# A table of mean nearest-neighbour distance, density and formation energy for crystals of space group I-4m2

Each row of the table below is one of 8 crystals of space group I-4m2. The columns give the mean nearest-neighbour distance, density and formation energy, which we calculated with rev-vdW-DF2 in VASP.

\begin{tabular}{lrrr}
\hline
crystal & mean nearest-neighbour distance (Å) & density (g/cm³) & formation energy (eV/atom) \\
\hline
BaGaCuP2 & 2.63 & 5.396 & -0.6108 \\
GeBi2Te4 & 3.04 & 7.087 & -0.0646 \\
Al2In3P5 & 2.47 & 3.872 & -0.3644 \\
VWO4 & 1.94 & 7.951 & -2.2785 \\
Sc2SnTe4 & 2.91 & 5.537 & -0.8560 \\
TaWO4 & 2.00 & 10.453 & -2.3710 \\
SrGaCuP2 & 2.60 & 4.904 & -0.5750 \\
NbWO4 & 2.00 & 8.346 & -2.3584 \\
\hline
\end{tabular}

The largest mean nearest-neighbour distance in the table belonged to GeBi2Te4, with 3.04 Å, and the smallest to VWO4, with 1.94 Å. As a rule, a higher formation energy went along with a larger mean nearest-neighbour distance in this table. The rule was a tendency, and it had exceptions. The trend breaks for Al2In3P5 and Sc2SnTe4. Although the formation energy of Al2In3P5 is higher (−0.3644 eV/atom, compared with −0.8560 eV/atom for Sc2SnTe4), the mean nearest-neighbour distance of Al2In3P5 is smaller (2.47 Å, compared with 2.91 Å).